**Computed effective hole masses for crystals of three elements**

For 15 crystals of three elements I calculated effective hole masses with r2SCAN. The runs were done in VASP 6.6.1, and the results are in the table. The structures had been relaxed with LDA beforehand. Mean atomic mass is fixed by composition and is listed for reference, not as a result.

| crystal | structure | hole mass (mₑ) | mean atomic mass (u) |
|---|---|---|---|
| BiSeCl | Pnma | 0.899 | 108 |
| ScGaO3 | P6_3/mmc | 1.074 | 33 |
| ScTaO4 | P-4m2 | 1.152 | 48 |
| NbIrS | Pmn2_1 | 0.433 | 106 |
| TaVO5 | Pm | 1.837 | 45 |
| GeSeS | P1 | 0.479 | 61 |
| GaInO3 | P6_3/mmc | 1.605 | 47 |
| GaIn2Sb3 | Imm2 | 0.053 | 111 |
| AlInO3 | R3c | 2.857 | 38 |
| Sc2SeS2 | I-4m2 | 1.191 | 47 |
| Si2GeN4 | P2_1/m | 1.127 | 26 |
| ScAlO3 | R3c | 1.095 | 24 |
| GaIn2P3 | Cm | 0.213 | 65 |
| SrSnS2 | P2_1/c | 0.238 | 68 |
| BaSnS2 | P2_1/c | 0.425 | 80 |

Sorting by mean atomic mass roughly reverses the order by effective hole mass, with a higher mean atomic mass usually meaning a smaller effective hole mass. The tendency breaks for BiSeCl and GaIn2P3. Although the mean atomic mass of BiSeCl (108 u) is higher than that of GaIn2P3 (65 u), the effective hole mass of BiSeCl (0.899 mₑ) is larger than that of GaIn2P3 (0.213 mₑ). Of all entries, AlInO3 has the largest effective hole mass, at 2.857 mₑ. GaIn2Sb3 has the smallest, at 0.053 mₑ.